## Calculated energy above the bulk and work function of sheets that contain sulfur

The following table gives energy above the bulk and work function for 9 sheets that contain sulfur. These are calculated values, obtained with CP2K 2026.2 at the optB88-vdW level.

| crystal | form | energy above the bulk (J/m²) | work function (eV) |
|---|---|---|---|
| Nb2PdS6 | 2 layers | 0.472 | 5.90 |
| ZrNbTe2S2 | 2 layers | 0.450 | 4.96 |
| ZrSnS4 | 5 layers | 0.430 | 6.63 |
| ReMoS4 | 2 layers | 0.499 | 4.65 |
| VWS4 | single layer | 0.521 | 5.94 |
| TaWS4 | 2 layers | 0.502 | 6.10 |
| TaS2 | 4 layers | 0.561 | 5.26 |
| TaSnS4 | 3 layers | 0.459 | 5.93 |
| NbS2 | 5 layers | 0.481 | 6.36 |

TaS2 shows the highest energy above the bulk in the table, at 0.561 J/m², whilst ZrSnS4 shows the lowest, at 0.430 J/m². No clear trend links work function with energy above the bulk across these crystals.